## Data brief: minimum direct gap, effective electron mass and effective hole mass of crystals that contain germanium

The minimum direct gap, effective electron mass and effective hole mass of 6 crystals that contain germanium were computed at the mBJ level with VASP 6.6.1. The table below gives the results. All structures were taken from prior relaxations with HSE06. The mean atomic mass column followed directly from each formula and was not calculated.

```
crystal    structure  minimum direct gap (eV)  electron mass (mₑ)  hole mass (mₑ)  mean atomic mass (u)
GeTe2       P4_12_12                    1.428               0.713           0.620                 109.3
GeSe2       P4_12_12                    2.232               0.676           0.858                  76.9
GeS2        P4_12_12                    3.146               0.825           1.148                  45.6
Li8GeSnO8       Amm2                    5.282               0.776           1.984                  20.8
CaGe2O5         C2/c                    4.784               0.431           3.266                  33.2
GeO2        P4_12_12                    6.343               0.607           3.617                  34.9
```

- The largest effective hole mass in the table belonged to GeO2 (3.617 mₑ), the smallest to GeTe2 (0.620 mₑ).
- The effective hole mass mostly rose with the minimum direct gap across the table.
- Li8GeSnO8 (minimum direct gap 5.282 eV, effective hole mass 1.984 mₑ) and CaGe2O5 (minimum direct gap 4.784 eV, effective hole mass 3.266 mₑ) did not fit: the crystal with the larger minimum direct gap had the smaller effective hole mass.
- Averaged over the 3 crystals that contain oxygen, the effective hole mass was 2.956 mₑ, against 0.875 mₑ for the rest.
- Down one group of the periodic table, the effective hole mass fell steadily: GeO2 3.617 mₑ, GeS2 1.148 mₑ, GeSe2 0.858 mₑ, GeTe2 0.620 mₑ.